The mean nearest-neighbour distance and minimum direct gap given below for 11 crystals that contain silicon were obtained from r2SCAN+rVV10 calculations performed with VASP 6.6.1. The mean atomic mass requires no calculation, being determined by the composition of each crystal.

| crystal | structure | mean atomic mass (u) | mean nearest-neighbour distance (Å) | minimum direct gap (eV) |
|---|---|---|---|---|
| SiGe5 | P3m1 | 65.21 | 2.424 | 0.73 |
| Si3Sn | P-4m2 | 50.74 | 2.435 | 0.64 |
| Si3N4 | I-43d | 20.04 | 1.742 | 4.89 |
| Si3Ge | R3m | 39.22 | 2.361 | 1.45 |
| SiC | P6_3mc | 20.05 | 1.882 | 3.76 |
| HfSiC2 | P6_3mc | 57.65 | 1.963 | 1.35 |
| HfSiO4 | P-6m2 | 45.10 | 1.691 | 5.17 |
| SiTe | Cmc2_1 | 77.84 | 2.454 | 0.71 |
| SiPbP2 | P3m1 | 74.31 | 2.347 | 1.25 |
| SiO2 | rutile | 20.03 | 1.761 | 6.52 |
| SiSn | zinc blende | 73.40 | 2.602 | 1.07 |

The mean nearest-neighbour distance and the minimum direct gap are inversely correlated in this set: a larger mean nearest-neighbour distance is mostly accompanied by a smaller minimum direct gap. A comparison of SiSn and Si3Sn runs against this tendency. SiSn has the larger mean nearest-neighbour distance of the two (2.602 Å against 2.435 Å), while its minimum direct gap (1.07 eV) is larger than that of Si3Sn (0.64 eV). Across the table, the mean nearest-neighbour distance is largest for SiSn (2.602 Å) and smallest for HfSiO4 (1.691 Å).